# Crystals that contain potassium: electronic permittivity, minimum direct gap and effective electron mass

Listed below are the electronic permittivity, minimum direct gap and effective electron mass of 13 crystals that contain potassium. The numbers come from calculations with PBE as the method and Quantum ESPRESSO 7.5 as the code.

```
crystal	structure	electronic relative permittivity	minimum direct gap (eV)	electron mass (mₑ)
KCdF3	cubic perovskite	2.3	4.5	0.5
KBr	rock salt	2.5	4.3	0.4
K2Te	antifluorite	3.5	2.2	0.3
KTlBr2	P-3m1	3.4	3.2	0.4
KI	CsCl type	3.2	3.6	0.3
KNaH2S2	Pm	3.0	2.9	0.4
KAgSnF6	F-43m	2.3	1.7	0.5
K2BrCl	P4/mmm	2.4	4.6	0.4
K2CO3	C2/c	2.3	3.8	0.6
KZnF3	cubic perovskite	2.4	5.2	0.4
KNaCl2	P-3m1	2.4	4.9	0.4
KCaF3	cubic perovskite	2.0	6.3	0.6
K2NaAlF6	Fm-3m	2.0	6.8	0.5
```

If only the 5 crystals that contain fluorine are taken, the mean electronic permittivity is 2.2. For the crystals that remain it is 2.8. As a rule, where the electronic permittivity is higher, the effective electron mass is smaller. K2CO3 and K2NaAlF6 go against this tendency: K2CO3 has the higher electronic permittivity (2.3 against 2.0), yet its effective electron mass is larger, 0.6 mₑ against 0.5 mₑ.